**Calculated formation energy and mean nearest-neighbour distance of crystals that contain sulfur**

Listed below are 9 crystals that contain sulfur with their formation energy and mean nearest-neighbour distance, as obtained from PET-OMat-S calculations in UPET. The mean atomic mass is not a calculated result but follows directly from the chemical formula.

| crystal | structure | formation energy (eV/atom) | mean atomic mass (u) | mean nearest-neighbour distance (Å) |
|---|---|---|---|---|
| Al2CdS4 | I-4 | −0.98 | 42.1 | 2.32 |
| Zn3HgS4 | P-43m | −0.63 | 65.6 | 2.40 |
| Li4SeS3 | P3m1 | −0.93 | 25.4 | 2.42 |
| RbLiS2 | P3m1 | −0.73 | 39.1 | 2.63 |
| Mg2Pb3SeS4 | Imm2 | −0.80 | 87.7 | 2.76 |
| Ge4Te2SeS | C2/m | −0.12 | 82.1 | 2.83 |
| NaBiS2 | R-3m | −0.75 | 74.0 | 2.88 |
| KDyS2 | R-3m | −1.90 | 66.4 | 2.88 |
| Hg2TeS | P4/mmm | 0.08 | 140.2 | 2.92 |

The mean nearest-neighbour distance ranges from 2.32 Å for Al2CdS4 to 2.92 Å for Hg2TeS. Crystals with a larger mean nearest-neighbour distance tend to have a higher mean atomic mass as well. An exception to this tendency is KDyS2: its mean nearest-neighbour distance is larger than that of Mg2Pb3SeS4 (2.88 Å against 2.76 Å), yet its mean atomic mass is lower (66.4 u against 87.7 u).